The table below lists the maximum atomic spin moment and Fermi velocity of 8 crystals that contain mercury, all of which were calculated with PBE in the unnamed code.

| crystal | structure | max. spin moment of an atom (μB) | mean Fermi velocity (×10⁵ m/s) |
|---|---|---|---|
| GdMgHgPt | F-43m | 6.97 | 6.584 |
| GdAgHgPt | F-43m | 6.96 | 6.096 |
| GdZnHgPt | F-43m | 6.96 | 6.829 |
| MnHg | CsCl type | 3.91 | 4.450 |
| Mn2HgPb | P4/mmm | 3.84 | 3.257 |
| MnNi2Hg | Heusler | 3.62 | 4.295 |
| FeHgPt2 | P4/mmm | 3.10 | 4.588 |
| Mn2HgSi | P4/mmm | 2.34 | 3.321 |

In most cases, the crystals with a higher Fermi velocity are also the ones whose maximum atomic spin moment is larger, so the two properties tend to rise together. When FeHgPt2 and Mn2HgPb are compared, the tendency is reversed: FeHgPt2 has the higher Fermi velocity, 4.588 ×10⁵ m/s against 3.257 ×10⁵ m/s, yet its maximum atomic spin moment is smaller, 3.10 μB against 3.84 μB.